**Memo on band gaps of crystals that contain selenium**

I ran LDA calculations in GPAW for 10 crystals that contain selenium and collected their band gaps in the table below. I did not relax the structures in this step. They had been relaxed with PBEsol beforehand. Mean atomic mass is fixed by the formula, so it is not a result of these calculations.

```
crystal,structure,mean atomic mass (u),band gap (eV)
K2CdSe2O6,R-3m,40.41,3.71
Ca2MgSe3,Immm,56.90,2.19
ZnSe2,Pa-3,74.44,0.63
Pb4Te2SeS,P2/m,149.38,0.42
GeSe,R3m,75.80,0.31
TeSe5,C2,87.08,0.24
Cs6Y2ScAs3Se3,P-62m,98.79,0.00
Sb4Te3Se3,C2/m,110.68,0.00
GeSb2Se4,I-4m2,90.29,0.00
GeTeSe4,Cmmm,86.02,0.00
```

Crystals with a larger band gap tend to have a lower mean atomic mass, though not in every case. Not every crystal fits. Compared with GeTeSe4, Pb4Te2SeS has a larger band gap (0.42 eV versus 0.00 eV) but a higher mean atomic mass (149.38 u versus 86.02 u).

I cannot judge from these calculations whether each of these crystals can be made. Some exist only as calculated structures on paper.